**Notes on crystals that contain germanium: effective electron masses**

Calculations with PBEsol in GPAW 26.7.0 give the effective electron masses of 14 crystals that contain germanium. The table collects the results. The geometries were not relaxed with the same method. They had been relaxed with PBE in advance. The mean atomic mass is not a result of the calculations. It follows directly from the formula.

```
crystal               mean atomic mass (u)  electron mass (mₑ)
Hf4SiGeSn2O16 (Pmmm)                 54.50               0.340
HfGeSn2O8 (Immm)                     51.38               0.242
Ge3Sn3N8 (P-6)                       49.01               0.145
Hf2SiGeO8 (I-4)                      48.81               1.196
ZrHfSiGeO8 (I-4)                     41.54               1.471
Zr3GeO8 (Amm2)                       39.52               0.746
ZrGeO4 (P-4m2)                       37.98               0.243
GeO2 (rutile)                        34.88               0.201
GeSiC2 (P6_3mc)                      31.18               0.375
ZrSi2GeO8 (Pm)                       29.00               0.618
SiGeO4 (P2_1)                        27.45               0.671
SiGeO4 (Cmmm)                        27.45               0.315
SiGeO4 (F-43m)                       27.45               0.474
Si5GeC6 (P3m1)                       23.76               0.434
```

Of all entries, ZrHfSiGeO8 has the largest effective electron mass (1.471 mₑ). At the other end stands Ge3Sn3N8, with 0.145 mₑ. Here the effective electron mass does not follow the mean atomic mass in any clear way.